The maximum shift of a host atom and outward shift of the neighbours of silicon vacancies

In this example, LAMMPS and Tersoff were used to calculate the maximum shift of a host atom and outward shift of the neighbours for 8 silicon vacancies, and the results are collected in the table below.

| crystal | crystal structure | defect | max. shift of a host atom (Å) | mean outward shift of neighbours (Å) |
|---|---|---|---|---|
| SiC | I-4m2 | Si vacancy, +1% biaxial strain in the (001) plane, cell of 31 atoms | 0.4 | 0.40 |
| SiGe3 | P3m1 | Si vacancy (site 1 of 3), cell of 35 atoms | 0.2 | 0.18 |
| Si13Ge3 | Cm | Si vacancy (site 11 of 13), cell of 31 atoms | 0.8 | 0.17 |
| SiGe7 | R3 | Si vacancy, cell of 31 atoms | 1.1 | -0.35 |
| Si4Ge | R3m | Si vacancy (site 7 of 8), cell of 29 atoms | 1.1 | -0.45 |
| Si7C | Amm2 | Si vacancy (site 2 of 5), cell of 31 atoms | 1.7 | -0.50 |
| SiGe | Pmc2_1 | Si vacancy (next to 2 Ge and 2 Si), cell of 23 atoms | 1.8 | -0.51 |
| Si5Ge2 | R3m | Si vacancy (site 3 of 10), cell of 41 atoms | 2.5 | -0.59 |

Next, compare outward shift of the neighbours and maximum shift of a host atom. In this table, a larger outward shift of the neighbours usually goes along with a smaller maximum shift of a host atom. Exceptions do occur, such as the Si vacancy in SiC compared with the Si vacancy in SiGe3. With 0.40 Å against 0.18 Å, the Si vacancy in SiC has the larger outward shift of the neighbours, but its maximum shift of a host atom (0.4 Å) is larger than that of the Si vacancy in SiGe3 (0.2 Å). Among these crystals, the Si vacancy in SiC has the largest outward shift of the neighbours (0.40 Å). The smallest value, -0.59 Å, is found for the Si vacancy in Si5Ge2.